Formation energy and volume per atom calculated for crystals that contain hafnium

Calculated values of the formation energy and volume per atom for 16 crystals that contain hafnium are summarized below. The calculations used SevenNet-0 as implemented in SevenNet 0.13.0. The mean atomic mass is given for reference and follows from the formula, not from the calculations.

```
crystal,formation energy (eV/atom),volume per atom (Å³),mean atomic mass (u)
Sr2ZrHfO6 (Amm2),-3.311,14.548,54.1
Hf3GeO8 (Pmmm),-3.041,12.026,61.3
BaCaHf2O6 (Amm2),-3.371,14.318,63.0
HfTiN2 (C2/m),-1.806,10.708,63.6
Zr2HfTiSi4 (Pm),-0.867,16.997,65.1
Hf3SnO8 (Amm2),-3.033,11.492,65.2
Hf3SnO8 (Cmmm),-2.982,11.090,65.2
Hf2TiNb2N5 (Immm),-1.477,11.082,66.1
Rb2Hf2O5 (P4/mmm),-2.796,16.900,67.5
HfTa2Nb4N7 (C2/m),-1.135,11.115,72.1
ZrHfC2 (R-3m),-0.930,12.865,73.4
HfCo2MoSi2 (Pmc2_1),-0.749,13.573,74.7
ZrHfTi2Se8 (C222),-1.075,25.392,83.1
Zr3Hf5Si8 (C2),-0.872,17.405,86.9
Hf4Co7Ge6 (Im-3m),-0.619,14.166,91.9
Hf3CN2 (C2/m),-1.578,11.957,95.9
```

- The formation energy does not follow the volume per atom in any evident way here.
- The volume per atom hardly distinguishes BaCaHf2O6 from Hf4Co7Ge6, with 14.318 Å³ and 14.166 Å³. Their formation energies, however, are -3.371 eV/atom and -0.619 eV/atom.
- A mean volume per atom of 17.441 Å³ is found for the 5 crystals that contain zirconium, compared with 12.584 Å³ for the rest.
- The volume per atom ranges from 10.708 Å³ for HfTiN2 to 25.392 Å³ for ZrHfTi2Se8.

The calculations say nothing about whether all of these crystals can be made, and several of them exist so far only on paper.